### Minimum direct gaps of crystals of three elements

For 13 crystals of three elements we calculated the minimum direct gaps with LDA, using GPAW 26.7.0, and the results are collected in the table below. The geometries used here come from earlier relaxations with r2SCAN. The mean atomic mass is not a result of the calculations but follows directly from the formula.

```
crystal   structure  mean atomic mass (u)  minimum direct gap (eV)
TiWO5          I4mm                 44.53                    0.643
Bi4S3O3        P2/m                 98.01                    0.477
TiGeO4         Pnc2                 30.75                    2.624
MgTiN2         R-3m                 25.05                    1.378
GaInF6          R-3                 37.32                    4.432
Si3Ge3N8         Pm                 29.59                    3.436
Ga2BP3        I-4m2                 40.53                    0.621
ScGaO3     P6_3/mmc                 32.54                    2.904
Ca3ZnO4       Pm-3m                 31.20                    1.046
LaTaO4       Cmc2_1                 63.98                    3.388
YTaO4          P2/c                 55.64                    4.342
LaScO3         P3m1                 46.37                    3.647
CaPbO3       I4/mcm                 59.05                    0.309
```

Within this table, the minimum direct gap and the mean atomic mass show no clear relation to each other.